The band gaps of 9 crystals that contain fluorine were calculated with GPAW at the HSE06@PBE level and are collected in the table. The geometries used here come from an earlier relaxation with r2SCAN. The mean atomic mass column is derived from the formula and is not a result of the runs.

| crystal | mean atomic mass (u) | band gap (eV) |
|---|---|---|
| NaLiMg2F6 (Amm2) | 19 | 9.43 |
| Na2AlGaF8 (Amm2) | 25 | 8.09 |
| CaF2 (fluorite) | 26 | 9.47 |
| Zn2BeF6 (C222) | 28 | 7.43 |
| KF (rock salt) | 29 | 8.39 |
| NaZnF3 (Pnma) | 29 | 6.38 |
| RbKCa2F6 (Fm-3m) | 32 | 8.56 |
| NaAgF2 (P3m1) | 42 | 2.36 |
| K2PtF4 (P4/mmm) | 50 | 3.19 |

CaF2 has the largest band gap in the table (9.47 eV), and NaAgF2 the smallest band gap (2.36 eV). In most cases a crystal with a higher mean atomic mass has a smaller band gap. One exception is RbKCa2F6, whose mean atomic mass of 32 u is higher than the 28 u of Zn2BeF6, whilst its band gap, 8.56 eV, is larger than 7.43 eV.